Computed defect formation energy and gap between filled and empty levels of point defects in crystals that contain nitrogen

Listed here are 8 point defects in crystals that contain nitrogen together with their defect formation energy and gap between filled and empty levels. The calculations used PBEsol as implemented in VASP.

| crystal | crystal structure | defect | defect formation energy (eV) | gap between filled and empty levels (eV) |
|---|---|---|---|---|
| Mg2SiSnN4 | I-4 | Mg-on-Sn antisite, cell of 32 atoms | 2.1 | 0.0 |
| MgGeN2 | P3m1 | Ge-on-Mg antisite, +1.6% biaxial strain in the (0001) plane, cell of 36 atoms | 1.6 | 0.0 |
| GaIn3N4 | P3m1 | In vacancy (site 1 of 6), cell of 47 atoms | 6.4 | 0.0 |
| GaInN2 | P3m1 | N vacancy (next to 1 Ga and 3 In), +1% biaxial strain in the (0001) plane, cell of 35 atoms | 1.6 | 0.0 |
| Sc3AlN4 | Pmmm | Al-on-Sc antisite (site 2 of 2), +0.75% biaxial strain in the (100) plane, cell of 32 atoms | 2.2 | 0.3 |
| AlIn2N3 | Imm2 | Al-on-In antisite, cell of 30 atoms | −2.7 | 0.7 |
| Al2GaIn3N6 | Cm | Al-on-In antisite (site 1 of 2), cell of 36 atoms | −3.2 | 0.8 |
| AlGa2BN4 | Pm | Al-on-Ga antisite (site 2 of 2), cell of 32 atoms | −1.7 | 2.6 |

A mean gap between filled and empty levels of 1.1 eV holds for the 4 crystals that contain aluminium, against 0.0 eV for the rest. Crystals with a larger gap between filled and empty levels mostly have a lower defect formation energy. The trend does not hold for the Al-on-Sc antisite in Sc3AlN4 and the Ge-on-Mg antisite in MgGeN2. Although the gap between filled and empty levels of the Al-on-Sc antisite in Sc3AlN4 is larger (0.3 eV versus 0.0 eV), its defect formation energy is higher (2.2 eV versus 1.6 eV).

All defects are neutral. Their energies refer to atoms exchanged with the pure elements.